### Poisson's ratio and shear modulus of crystals that contain tin

MACE calculations with MACE-MPA-0 give the Poisson's ratio and shear modulus listed here for 14 crystals that contain tin. The atomic mass column is taken from the chemical formula alone.

\begin{tabular}{lrrrr}
\hline
crystal & structure & mean atomic mass (u) & Poisson's ratio & shear modulus (GPa) \\
\hline
CoAgSn2 & P-3m1 & 101 & 0.310 & 32.90 \\
Ba3Hf2SnO9 & P-3m1 & 69 & 0.246 & 91.27 \\
Ge3SnTeSe3 & P4/mmm & 88 & 0.284 & 27.69 \\
Li4SnO4 & Cmcm & 23 & 0.275 & 41.71 \\
Hf2GeSnO8 & Immm & 56 & 0.283 & 93.56 \\
LiMgPdSn & F-43m & 64 & 0.300 & 33.03 \\
BaNaNbSnO6 & F-43m & 47 & 0.254 & 85.86 \\
Sr2ZrSnO6 & C2/m & 48 & 0.279 & 75.48 \\
MgSnTeS & P4/mmm & 76 & 0.284 & 23.47 \\
LiPdSn2 & Heusler & 88 & 0.410 & 12.84 \\
CdSnS2 & P4/mmm & 74 & 0.328 & 21.59 \\
SnPb2Se4 & Ama2 & 121 & 0.313 & 9.84 \\
Sn9Pb3O16 & C222 & 69 & 0.347 & 14.99 \\
Nb6InSn & Pm-3 & 99 & 0.283 & 61.93 \\
\hline
\end{tabular}

LiPdSn2 has the highest Poisson's ratio in the table, 0.410, and Ba3Hf2SnO9 the lowest, 0.246. Crystals with a higher shear modulus mostly have a lower Poisson's ratio. Hf2GeSnO8 does not fit this trend. Its shear modulus is higher than that of Li4SnO4 (93.56 GPa against 41.71 GPa), yet its Poisson's ratio is higher (0.283 against 0.275). Split by whether they contain lithium, the crystals give mean Poisson's ratio values of 0.328 (3 crystals) and 0.292 (the rest).